## Crystals of space group P3m1 and their mean nearest-neighbour distance and net spin moment per atom

For 6 crystals of space group P3m1 we ran PBEsol calculations in GPAW 26.7.0. The table shows the resulting mean nearest-neighbour distance and net spin moment per atom. The mean atomic mass column is not computed by the method. It is fixed by the formula of each crystal.

\begin{tabular}{lrrr}
\hline
crystal & mean atomic mass (u) & mean nearest-neighbour distance (Å) & net moment per atom (μB) \\
\hline
ZnCoO2 & 39.1 & 1.95 & 0.725 \\
Ni2AgRh & 82.0 & 2.51 & 0.468 \\
FeMoBiP & 97.9 & 2.42 & 0.348 \\
Co5Ru2Si2Ge2 & 63.5 & 2.31 & 0.205 \\
CoNiSn & 78.8 & 2.49 & 0.193 \\
VAlC2 & 25.5 & 1.96 & 0.022 \\
\hline
\end{tabular}

The mean nearest-neighbour distance ranges from 1.95 Å for ZnCoO2 up to 2.51 Å for Ni2AgRh. On the whole, a larger mean nearest-neighbour distance goes with a higher mean atomic mass in this table. Expect some exceptions. An example that breaks the pattern: Ni2AgRh (mean nearest-neighbour distance 2.51 Å, mean atomic mass 82.0 u) and FeMoBiP (mean nearest-neighbour distance 2.42 Å, mean atomic mass 97.9 u). Although the mean nearest-neighbour distance of Ni2AgRh is larger, its mean atomic mass is lower.